The table lists the lattice parameter a and effective hole mass of 6 crystals of space group Pmn2_1 that contain arsenic, which we calculate with PBEsol in GPAW 26.7.0.

```
crystal,a (Å),hole mass (mₑ)
OsAsP,2.9543,1.150
RuAsP,2.9128,0.917
Ga2AsCl,3.9577,0.612
Al2SbAs,4.1872,0.335
AlInAs2,4.1510,0.126
AlGa2SbAs2,4.1293,0.095
```

Of all crystals listed, Al2SbAs shows the largest lattice parameter a, at 4.1872 Å, while RuAsP shows the smallest, at 2.9128 Å. The lattice parameter a and the effective hole mass run in opposite directions, with a larger lattice parameter a generally going with a smaller effective hole mass. Compared with AlGa2SbAs2, Al2SbAs has a larger lattice parameter a (4.1872 Å against 4.1293 Å) but a larger effective hole mass (0.335 mₑ against 0.095 mₑ), contrary to the trend.